The following table holds 13 boron-doped crystals that contain oxygen together with their substitution energy, gap between filled and empty levels and maximum atomic spin moment, all calculated by me with PBEsol in VASP 6.6.1.

| crystal | crystal structure | defect | substitution energy (eV) | gap between filled and empty levels (eV) | max. spin moment of an atom (μB) |
|---|---|---|---|---|---|
| CaSiO3 | P-1 | B-doped, cell of 30 atoms | 3.8 | 0.4 | 0.42 |
| ZnSi2SnO7 | C2 | B-doped, cell of 33 atoms | 3.8 | 0.1 | 0.37 |
| Si2GeSnO8 | P1 | B-doped, cell of 24 atoms | 3.7 | 0.3 | 0.34 |
| HfSiO4 | P2_1 | B-doped, cell of 24 atoms | 4.3 | 0.2 | 0.34 |
| LaCO | C2/m | B-doped, cell of 24 atoms | 2.4 | 0.6 | 0.31 |
| SiGeN2O | P2_1 | B-doped, cell of 30 atoms | 3.0 | 0.1 | 0.25 |
| SiGe3O8 | C2 | B-doped, cell of 48 atoms | 3.9 | 0.3 | 0.25 |
| SrSO3 | P2_1/m | B-doped, cell of 30 atoms | −0.6 | 0.0 | 0.21 |
| SiO2 | C2/c | B-doped, cell of 24 atoms | 4.2 | 0.0 | 0.20 |
| TiSiO4 | C2 | B-doped, cell of 36 atoms | 4.0 | 0.0 | 0.19 |
| CaCdC2O6 | R-3 | B-doped, cell of 40 atoms | −0.6 | 0.0 | 0.18 |
| Hf2GeO6 | C222 | B-doped, cell of 36 atoms | 0.5 | 0.0 | 0.18 |
| Si2N2O | Cmc2_1 | B-doped, cell of 30 atoms | 3.0 | 0.0 | 0.17 |

The maximum atomic spin moment ranges from 0.17 μB for B-doped Si2N2O up to 0.42 μB for B-doped CaSiO3. In most cases, the crystal with the larger gap between filled and empty levels also has the larger maximum atomic spin moment. One counterexample is B-doped LaCO compared with B-doped ZnSi2SnO7. Its gap between filled and empty levels is larger (0.6 eV versus 0.1 eV), while its maximum atomic spin moment is smaller (0.31 μB versus 0.37 μB). For these neutral defects, the energies assume that atoms are exchanged with the pure elements.